Crystals of space group Ibam and their calculated lattice parameter c and shear modulus

Listed below are the lattice parameter c and shear modulus of 6 crystals of space group Ibam. The numbers come from calculations with MACE-MPA-0 as the method and MACE 0.3.16 as the code.

```
crystal	c (Å)	shear modulus (GPa)
WSiGe	4.62	164
Li3FeN2	4.76	57
Na3LiO2	5.86	9
LiGaSe2	6.22	10
Ba2I2O	6.94	10
Sr2HgBi2	7.22	9
```

The shear modulus and the lattice parameter c move mostly in opposite directions: a higher shear modulus usually goes with a smaller lattice parameter c. Ba2I2O and Na3LiO2 go against this tendency: Ba2I2O has the higher shear modulus (10 GPa against 9 GPa), yet its lattice parameter c is larger, 6.94 Å against 5.86 Å.